Films with (11-20) faces and their calculated mean nearest-neighbour distance and surface energy

We calculate the mean nearest-neighbour distance and surface energy of 7 films with (11-20) faces with PET-OMat-S, using UPET, and collect the values in the table below.

| crystal | crystal structure | film | mean nearest-neighbour distance (Å) | surface energy (J/m²) |
|---|---|---|---|---|
| CoAg2Sn2(11-20) | P-6m2 | 4.4 Å | 2.67 | 0.8 |
| MnCu(11-20) | R-3m | 5.1 Å | 2.49 | 1.7 |
| CoAg(11-20) | R-3m | 5.4 Å | 2.46 | 1.1 |
| NiCu(11-20) | R-3m | 7.4 Å | 2.42 | 2.1 |
| CoNiAs2(11-20) | P-3m1 | 7.2 Å | 2.32 | 1.0 |
| InB3Sb2P2(11-20) | R3m | 7.4 Å | 2.12 | 0.6 |
| VInC2(11-20) | R3m | 10.2 Å | 1.93 | 1.4 |

The mean nearest-neighbour distance ranges from 1.93 Å for VInC2(11-20) to 2.67 Å for CoAg2Sn2(11-20). The table shows no clear relation between the surface energy and the mean nearest-neighbour distance.